# Table: lattice parameter a, band gap and density, crystals of space group R3

Below are 12 crystals of space group R3 with their lattice parameter a, band gap and density. All values were calculated in Quantum ESPRESSO at the rev-vdW-DF2 level.

```
crystal,a (Å),band gap (eV),density (g/cm³)
TiPbCl6,6.7970,2.0,3.531
LiTaAuCl6,6.4351,0.0,4.746
CdSiCl6,6.3056,3.5,3.007
ScAlCl6,6.1690,3.7,2.459
SnPb3O6,5.6768,1.6,8.314
TaWMoP3,5.6429,0.0,10.285
MgHf2GeO6,5.4449,3.1,7.402
GeSn3O6,5.3477,2.6,5.293
Ge3SnO6,5.1155,3.0,4.904
TaWMoN3,5.0107,0.0,13.405
Si3SnO6,4.8893,1.6,3.758
MgSi2GeO6,4.7367,3.0,3.525
```

The highest density in the table is that of TaWMoN3 (13.405 g/cm³), the lowest that of ScAlCl6 (2.459 g/cm³). Where the density is higher, the band gap tends to be smaller. The trend fails for MgHf2GeO6 and TiPbCl6. Although the density of MgHf2GeO6 is higher (7.402 g/cm³, against 3.531 g/cm³), its band gap is larger, at 3.1 eV against 2.0 eV. SnPb3O6 and LiTaAuCl6 likewise break the pattern. Although the density of SnPb3O6 is higher (8.314 g/cm³ against 4.746 g/cm³), its band gap is larger (1.6 eV against 0.0 eV). Split by whether they contain tantalum: 3 crystals do, with a mean density of 9.479 g/cm³, and the rest average 4.688 g/cm³.